## Crystals of space group I-4m2 and their net spin moment per atom, Fermi velocity and density of states near the Fermi level

We calculated the net spin moment per atom, Fermi velocity and density of states near the Fermi level of 6 crystals of space group I-4m2. The method was PBE. The calculations ran in VASP.

```
crystal  net moment per atom (μB)  mean Fermi velocity (×10⁵ m/s)  DOS within 0.2 eV of the Fermi level (states/eV per atom)
MnFePd2                     1.890                           3.215                                                       0.74
Fe2CoNi                     1.865                           2.928                                                       0.83
MnFeNi2                     1.839                           2.927                                                       0.76
FeCoPt2                     1.356                           2.811                                                       0.90
FeCoPd2                     1.350                           2.608                                                       1.06
RbMnTe2                     1.000                           3.695                                                       0.43
```

In this table the net spin moment per atom and the Fermi velocity show no clear relation. No crystal in the table has a net spin moment per atom above that of MnFePd2, which is 1.890 μB. No crystal has one below that of RbMnTe2, which is 1.000 μB.